For 13 crystals of three elements, the density and volume per atom were calculated with EAM using LAMMPS, and the results are collected in the table. Unlike the other columns, the mean atomic mass did not come from the calculations. It followed directly from the formula.

<table>
<tr><th>crystal</th><th>structure</th><th>mean atomic mass (u)</th><th>density (g/cm³)</th><th>volume per atom (Å³)</th></tr>
<tr><td>Ag3Au2Pt</td><td>C2</td><td>152.1</td><td>15.582</td><td>16.2</td></tr>
<tr><td>Co4PdPt3</td><td>Pmmm</td><td>115.9</td><td>14.908</td><td>12.9</td></tr>
<tr><td>CoCuPt</td><td>Imm2</td><td>105.9</td><td>14.477</td><td>12.1</td></tr>
<tr><td>Co2AgAu</td><td>P-6m2</td><td>105.7</td><td>12.352</td><td>14.2</td></tr>
<tr><td>Fe2Co3Pt</td><td>Pmm2</td><td>80.6</td><td>11.465</td><td>11.7</td></tr>
<tr><td>TiTaAl2</td><td>P2/m</td><td>70.7</td><td>6.704</td><td>17.5</td></tr>
<tr><td>Co2NiCu</td><td>Pmm2</td><td>60.0</td><td>8.848</td><td>11.3</td></tr>
<tr><td>Al5Cu4Ag3</td><td>Cmm2</td><td>59.4</td><td>6.256</td><td>15.8</td></tr>
<tr><td>Fe3Co2Ni3</td><td>P-4m2</td><td>57.7</td><td>8.530</td><td>11.2</td></tr>
<tr><td>Fe2CoNi</td><td>Heusler</td><td>57.3</td><td>8.313</td><td>11.5</td></tr>
<tr><td>Ti2Al5Pt</td><td>P2</td><td>53.2</td><td>5.415</td><td>16.3</td></tr>
<tr><td>Al3CoNi2</td><td>P-3m1</td><td>42.9</td><td>6.216</td><td>11.5</td></tr>
<tr><td>Al14NiPt</td><td>Cmmm</td><td>39.5</td><td>4.125</td><td>15.9</td></tr>
</table>

Of the crystals in the table, TiTaAl2 had the largest volume per atom, at 17.5 Å³, and Fe3Co2Ni3 the smallest volume per atom, at 11.2 Å³. The values did not reveal any clear link between the volume per atom and the density.

Density was obtained as the mean atomic mass divided by the volume per atom. With the mass in u and the volume in Å³, the quotient was multiplied by 1.6605 to give g/cm³. With a volume per atom of 16.2 Å³ for Ag3Au2Pt and 16.3 Å³ for Ti2Al5Pt, the two crystals were close in volume per atom, yet their density came out clearly apart, at 15.582 g/cm³ and 5.415 g/cm³. Among the crystals in the table, 8 contain cobalt. Their mean volume per atom came to 12.1 Å³, while the remaining crystals averaged 16.3 Å³.